Calculated values of distance to the site's neighbours, density of states near the Fermi level and change in volume per atom follow for 10 point defects in crystals that contain indium. Method: PBE. Program: VASP 6.6.1.

<table>
<tr><th>crystal</th><th>crystal structure</th><th>defect</th><th>mean distance to neighbours (Å)</th><th>DOS within 0.4 eV of the Fermi level (states/eV per atom)</th><th>change in volume (%)</th></tr>
<tr><td>InBP2</td><td>R3m</td><td>S-doped, −1% biaxial strain in the (0001) plane, cell of 28 atoms</td><td>2.451</td><td>0.164</td><td>-0.09</td></tr>
<tr><td>GaInSb2</td><td>R3m</td><td>25% Pb</td><td>3.015</td><td>0.205</td><td>5.05</td></tr>
<tr><td>In2FeS4</td><td>spinel</td><td>Ag-doped, cell of 28 atoms</td><td>2.517</td><td>0.281</td><td>1.99</td></tr>
<tr><td>Al5InAs6</td><td>P-3m1</td><td>Si-doped, cell of 36 atoms</td><td>2.642</td><td>0.328</td><td>-0.12</td></tr>
<tr><td>LuInCu2</td><td>Heusler</td><td>25% Ag</td><td>2.925</td><td>0.353</td><td>4.69</td></tr>
<tr><td>LuInAu2</td><td>Heusler</td><td>12.5% Sc</td><td>2.921</td><td>0.377</td><td>-0.79</td></tr>
<tr><td>InBi</td><td>P4/nmm</td><td>6.25% Sn, +0.5% biaxial strain in the (001) plane</td><td>3.202</td><td>0.407</td><td>-0.70</td></tr>
<tr><td>In</td><td>P6_3/mmc</td><td>25% Sn</td><td>3.393</td><td>0.478</td><td>0.65</td></tr>
<tr><td>LiIn2Ru</td><td>Heusler</td><td>Pb-doped, cell of 32 atoms</td><td>2.838</td><td>0.516</td><td>0.71</td></tr>
<tr><td>InTl</td><td>R-3m</td><td>6.25% Cd</td><td>3.419</td><td>0.667</td><td>-0.23</td></tr>
</table>

The distance to the site's neighbours and the density of states near the Fermi level broadly rise together in this table. GaInSb2 with 25% Pb goes against this. Its distance to the site's neighbours is larger than that of Pb-doped LiIn2Ru (3.015 Å against 2.838 Å), yet its density of states near the Fermi level is lower (0.205 states/eV per atom against 0.516 states/eV per atom).